The following table summarizes the shear modulus, transverse speed of sound and volume per atom of 12 crystals of space group Pmma, as calculated with UPET at the PET-MAD-S 1.6 level.

```
crystal,shear modulus (GPa),transverse speed of sound (km/s),volume per atom (Å³)
VWB4,167.4,4.235,8.2
TiNbSi4,94.2,4.406,14.4
HfWO5,87.8,3.241,12.6
NbWCO,84.9,2.735,11.1
NbWPC,80.2,2.832,13.3
IrMoO5,59.0,2.789,11.5
ZrTaV4,49.8,2.440,15.8
MgHfZn4,48.7,2.467,16.1
Pt2SiGe,40.2,1.751,15.4
HfTiGe2,36.7,2.022,17.2
Cu3AuSn4,27.5,1.747,19.9
Na2Mg2SbAs,12.7,1.986,25.0
```

Crystals with a higher shear modulus tend to have a higher transverse speed of sound as well. Contrary to this tendency, VWB4 has a higher shear modulus than TiNbSi4 (167.4 GPa against 94.2 GPa), while its transverse speed of sound is lower (4.235 km/s against 4.406 km/s). The transverse speed of sound ranges from 1.747 km/s for Cu3AuSn4 to 4.406 km/s for TiNbSi4. Averaged over the 4 crystals that contain tungsten, the transverse speed of sound is 3.261 km/s. For the rest of the table, the average is 2.451 km/s.